## A data brief on films with (110) faces: density of states near the Fermi level and mean nearest-neighbour distance

This brief collects calculated values of density of states near the Fermi level and mean nearest-neighbour distance for 12 films with (110) faces. All calculations were done with r2SCAN in VASP.

\begin{tabular}{lrrrr}
\hline
crystal & crystal structure & film & DOS within 0.2 eV of the Fermi level (states/eV per atom) & mean nearest-neighbour distance (Å) \\
\hline
LaSe(110) & rock salt & 10.6 Å & 0.75 & 2.9861 \\
AuW(110) & CsCl type & 13.6 Å & 0.98 & 2.7456 \\
Li(110) & – & 10 Å, Li at the surface & 0.47 & 2.9282 \\
HfRu(110) & CsCl type & 13.6 Å & 0.50 & 2.7334 \\
TaO2(110) & I4\_1/amd & 5.7 Å & 0.36 & 1.9118 \\
NaBi(110) & P4/mmm & 19.2 Å & 0.43 & 3.2844 \\
TaVRu2(110) & P4/mmm & 4.1 Å & 1.19 & 2.5371 \\
NiSi(110) & Pmmn & 8.8 Å & 0.24 & 2.2990 \\
LiBi(110) & P4/mmm & 14.2 Å & 0.40 & 3.0680 \\
TiAlNi2(110) & Heusler & 4.1 Å & 1.02 & 2.3929 \\
KHg2(110) & Imma & 8.6 Å & 0.39 & 3.2036 \\
Nb2PtRu(110) & P4/mmm & 8.1 Å & 0.92 & 2.6658 \\
\hline
\end{tabular}

Of all entries, NiSi(110) shows the lowest density of states near the Fermi level, 0.24 states/eV per atom, while TaVRu2(110) shows the highest, 1.19 states/eV per atom. Across these entries, the mean nearest-neighbour distance and the density of states near the Fermi level vary without an evident pattern between them. On average, the density of states near the Fermi level is 0.87 states/eV per atom for the 3 crystals that contain ruthenium, and 0.56 states/eV per atom for the rest. A similar mean nearest-neighbour distance does not mean a similar density of states near the Fermi level. For AuW(110) and HfRu(110), the mean nearest-neighbour distance is 2.7456 Å and 2.7334 Å, while the density of states near the Fermi level is 0.98 states/eV per atom and 0.50 states/eV per atom.